Calculations with WC in GPAW were carried out for 10 crystals that contain nitrogen. The table gives the resulting densities of states near the Fermi level. The crystal structures used in these calculations had previously been relaxed with r2SCAN. The mean atomic mass is obtained from the composition and does not depend on the calculations.

```
crystal     structure  DOS within 0.2 eV of the Fermi level (states/eV per atom)  mean atomic mass (u)
TaN           WC type                                                       0.04                 97.48
B2AsN          Pmn2_1                                                       0.04                 27.64
NbVN2            Pmm2                                                       0.14                 42.97
V2WCN2             Pm                                                       0.30                 54.29
Hf2Ti3C2N3       Imm2                                                       0.35                 56.66
TiVN2            C2/m                                                       0.37                 31.71
In2PN           P-3m1                                                       0.40                 68.66
ZrTi4N5          I4/m                                                       0.42                 35.27
HfTiRu2N2          Pm                                                       0.43                 76.09
HfVN2            R-3m                                                       0.48                 64.36
```

The mean atomic mass and the density of states near the Fermi level do not appear to be related in any systematic way here. Dividing the table into the 3 crystals that contain hafnium and the remainder gives mean densities of states near the Fermi level of 0.42 states/eV per atom and 0.24 states/eV per atom, respectively.